This data set holds 18 films with (10-10) faces with their ionisation energy, minimum direct gap and electron affinity, all calculated with PBE using VASP. All crystal structures came from an earlier relaxation with PBEsol.

```
crystal           crystal structure                     film  ionisation energy (eV)  minimum direct gap (eV)  electron affinity (eV)
BaNaP(10-10)                  P-62m                   13.6 Å                   2.368                      0.6                    1.78
BaCl2(10-10)                  P-62m                   13.9 Å                   6.852                      4.8                    2.09
SiGe3(10-10)                 P6_3mc          6.9 Å, H-capped                   4.566                      1.1                    3.50
GaAs(10-10)                wurtzite                    3.5 Å                   5.232                      1.9                    3.52
Mg3ZnO4(10-10)                    –  12 Å, Zn at the surface                   5.744                      2.6                    3.57
Ge(10-10)                  P6_3/mmc         10.4 Å, H-capped                   4.290                      0.7                    3.58
SiGe(10-10)                wurtzite         10.2 Å, H-capped                   4.417                      0.8                    3.59
SiGe2Sn(10-10)               P6_3mc          3.6 Å, H-capped                   4.805                      1.2                    3.60
Zn3TeSe2(10-10)                   –  10 Å, Te at the surface                   4.795                      1.2                    3.64
MgZnCdTe3(10-10)             P6_3mc                   11.6 Å                   5.289                      1.6                    3.68
Pb3Te2Se(10-10)               P-3m1                   15.5 Å                   4.508                      0.6                    3.94
HgTe(10-10)                wurtzite                    4.0 Å                   4.962                      1.0                    3.99
Ge3Sn(10-10)                  P-3m1         14.4 Å, H-capped                   4.214                      0.2                    4.05
Pb4SeS3(10-10)                 R-3m                    6.1 Å                   4.548                      0.5                    4.12
CuCl(10-10)                wurtzite                   12.9 Å                   5.313                      1.2                    4.13
Sn3Se2S(10-10)                P-3m1                    7.2 Å                   4.929                      0.8                    4.25
InAs(10-10)                wurtzite                   14.9 Å                   4.809                      0.5                    4.36
AgCl(10-10)                wurtzite                   10.9 Å                   6.388                      1.6                    4.82
```

The minimum direct gap ranged from 0.2 eV for Ge3Sn(10-10) to 4.8 eV for BaCl2(10-10). A larger minimum direct gap tended to go with a higher ionisation energy in this table.

Not every pair followed it. SiGe(10-10) had a larger minimum direct gap than InAs(10-10) (0.8 eV against 0.5 eV), but an ionisation energy of 4.417 eV, which was lower than the 4.809 eV of InAs(10-10). Averaged over the 3 crystals that contain chlorine, the minimum direct gap was 2.5 eV. For the remaining crystals the mean was 1.0 eV.